For 12 crystals of space group I4/mmm, the table reports elastic constant C44, elastic constant C13 and elastic constant C33 as obtained from calculations with r2SCAN. These calculations were carried out in the unnamed plane-wave code. Mean atomic masses are fixed by the composition. They do not depend on the calculations.

```
crystal   mean atomic mass (u)  C44 (GPa)  C13 (GPa)  C33 (GPa)
Na                        23.0          6        6.6       10.6
Na4LiBr5                  49.8         12       11.0       48.1
SrGe4                     75.6         14       34.1       72.0
LiAgO                     43.6         15       42.8      100.3
Cu2PbS2                   79.7         16       57.6      122.8
Al4Pt                     60.6         57       70.7      224.1
ZrV2C3                    38.2        169      120.5      535.7
Ti2MoCN2                  38.6        146      130.4      601.9
TaNb2                    122.3         34      145.6      268.9
AlCu5Au2                  92.3         87      148.3      184.6
Pd3Mo                    103.8        127      180.6      321.9
ZrPt8                    183.5        108      213.2      334.6
```

In most cases, a higher elastic constant C44 goes with a higher elastic constant C33. AlCu5Au2 runs against this tendency when compared with TaNb2. Its elastic constant C44 is higher, with 87 GPa as opposed to 34 GPa. Its elastic constant C33, however, is lower, with 184.6 GPa as opposed to 268.9 GPa. ZrV2C3 shows the highest elastic constant C44 in the table, with 169 GPa. Na lies at the other end, with 6 GPa.